Below are the distance to the site's neighbours and gap between filled and empty levels of 10 point defects in crystals that contain barium, as calculated using r2SCAN in the unnamed code.

```
crystal    crystal structure                      defect  mean distance to neighbours (Å)  gap between filled and empty levels (eV)
BaLaAlS4              P2_1/m  Sc-doped, cell of 28 atoms                             2.70                                      2.17
BaTiO3                  Amm2                    8.33% Zr                             2.10                                      2.69
Ba4Ta2O9              P6_3/m  Mo-doped, cell of 30 atoms                             1.87                                      0.54
BaYCuS3                 Cmcm  Pb-doped, cell of 36 atoms                             2.71                                      0.00
BaMgF4                Cmc2_1                    12.5% Cl                             2.43                                      6.61
BaMoO4                I4_1/a                    12.5% Sr                             2.67                                      4.45
BaO                NiAs type                    6.25% Br                             3.08                                      0.00
BaZrO3                I4/mcm  Ta-doped, cell of 40 atoms                             2.02                                      0.00
BaCuN                   C2/c   P-doped, cell of 36 atoms                             2.13                                      0.00
Ba2ZrSnO6              Fm-3m  Nb-doped, cell of 40 atoms                             2.05                                      0.00
```

BaO with 6.25% Br shows the largest distance to the site's neighbours in the table, at 3.08 Å, whilst Mo-doped Ba4Ta2O9 shows the smallest, at 1.87 Å. The gap between filled and empty levels and the distance to the site's neighbours do not appear to be related in any consistent way here.